Calculated mean nearest-neighbour distance and surface energy for films that contain aluminium

In this section we look at 12 films that contain aluminium, whose mean nearest-neighbour distance and surface energy were calculated with PET-OMAD-S in UPET and are given in the table below.

```
crystal           crystal structure    film  mean nearest-neighbour distance (Å)  surface energy (J/m²)
Ti2AlC(11-20)              P6_3/mmc   4.6 Å                               2.1986                    2.6
Al2O3(0001)                  P3_121  11.0 Å                               1.7175                    1.5
Al2Cu(110)             antifluorite   6.1 Å                               2.4654                    1.4
Al4RuMo(010)                   Cmmm  16.9 Å                               2.5983                    1.3
HfAl3(111)               Cu3Au type  16.4 Å                               2.8261                    1.2
Al2CuAg(010)                     Cm   7.4 Å                               2.5713                    1.2
Al2Au(111)             antifluorite  10.4 Å                               2.5715                    1.1
Al3Cu2Ag(110)                  P2/m   9.5 Å                               2.4406                    1.1
Al4Pt(110)                     I4/m  13.1 Å                               2.5624                    0.8
Al4GaAs4P(11-20)                R3m   8.0 Å                               2.4086                    0.8
Al2SbAs(11-20)                  R3m   4.2 Å                               2.4684                    0.6
AlGaAsN(11-20)                  R3m   7.1 Å                               2.0128                    0.3
```

The mean nearest-neighbour distance does not appear to follow the surface energy in any clear way across this table. Among the crystals, 3 contain arsenic. Their surface energy averages 0.6 J/m², and that of the others averages 1.4 J/m².